**Crystals that contain manganese: degree of spin polarisation near the Fermi level and net spin moment per atom**

We calculate the degree of spin polarisation near the Fermi level and net spin moment per atom of 16 crystals that contain manganese with LDA in FLEUR, and the following table reports the results. All structures enter these calculations after a prior relaxation with PBEsol.

```
crystal      structure  degree of spin polarisation (%)  net moment per atom (μB)
Mn2Fe5Co3       P4/mmm                              8.9                     1.845
MnCo7           P4/mmm                             53.5                     1.761
SmMn2Si2        I4/mmm                             73.5                     1.707
MnFe2Co         P4/mmm                              0.0                     1.692
Mn2NiCuSb2         R3m                             15.4                     1.382
Mn2ZnAl         P4/mmm                             36.2                     1.190
Mn3Si       Cu3Au type                             53.1                     1.120
MnFePd3Pt3        P2/m                              4.2                     1.054
MnGaNi2         I4/mmm                             18.8                     0.959
Mn3AlC           Pm-3m                             21.6                     0.697
MnCoRu2Ge2        P3m1                             68.7                     0.667
CsMn2P2         I4/mmm                             62.1                     0.652
Sr2MnFeO6       P4/mmm                             35.1                     0.615
MnAlSn          P4/nmm                             54.3                     0.565
LaMnPS          P4/nmm                              6.2                     0.377
ScMnCo            Imma                             12.3                     0.286
```

The degree of spin polarisation near the Fermi level does not follow the net spin moment per atom in any evident way here. For the 4 crystals that contain iron, the degree of spin polarisation near the Fermi level averages 12.1 %. The remaining crystals average 39.6 %.